## Calculated values: substitution energy and change in volume per atom of thallium-doped crystals

Calculation setup: HSE06, code unnamed. The table gives substitution energy and change in volume per atom for 7 thallium-doped crystals.

| crystal | crystal structure | defect | substitution energy (eV) | change in volume (%) |
|---|---|---|---|---|
| InBiO3 | R3c | Tl-doped, cell of 40 atoms | 2.67 | 0.95 |
| Mg2Pt | I4/mcm | Tl-doped, cell of 24 atoms | 0.89 | 0.77 |
| In3AgP2Se2 | P-4m2 | Tl-doped, cell of 32 atoms | 0.99 | 0.36 |
| AlAgO2 | P6_3/mmc | Tl-doped, cell of 32 atoms | 8.37 | 5.61 |
| InAg2BSe4 | I-4 | Tl-doped, cell of 32 atoms | 1.07 | 0.53 |
| Sc2AlSi2 | P4/mbm | Tl-doped, cell of 30 atoms | 1.46 | 1.53 |
| In2SnBi2 | C2/m | Tl-doped, cell of 30 atoms | -0.03 | 0.49 |

There is a positive tendency between substitution energy and change in volume per atom. Where the substitution energy is higher, the change in volume per atom is mostly larger too. Tl-doped InBiO3 goes against this: its substitution energy is higher than that of Tl-doped Sc2AlSi2 (2.67 eV against 1.46 eV), yet its change in volume per atom is smaller (0.95 % against 1.53 %). Splitting the table, the 4 crystals that contain indium average 0.58 % in change in volume per atom, against 2.64 % for all others. The change in volume per atom of Tl-doped AlAgO2 is the largest in the set (5.61 %), and that of Tl-doped In3AgP2Se2 is the smallest (0.36 %). The defects are neutral, and their energies are for atoms exchanged with the pure elements.